# Data set of crystals of space group Cm with volume per atom and band gap

This table lists 10 crystals of space group Cm with their volume per atom and band gap. All values were calculated with PBE in Quantum ESPRESSO.

| crystal | volume per atom (Å³) | band gap (eV) |
|---|---|---|
| Cd4TeSe3 | 31.43 | 0.29 |
| In3SbAsP | 30.54 | 0.00 |
| Al2InSbAs2 | 27.46 | 0.58 |
| AlGaIn2P4 | 23.43 | 1.09 |
| ZnAl | 15.86 | 0.00 |
| W3Si4Ge2 | 14.25 | 0.00 |
| CoNi2PtSi8 | 13.92 | 0.00 |
| BaSrTi2O6 | 12.87 | 2.40 |
| GaIn2BN4 | 12.36 | 0.39 |
| MnFe5Co | 11.43 | 0.00 |

Knowing the volume per atom of a crystal here says little about its band gap.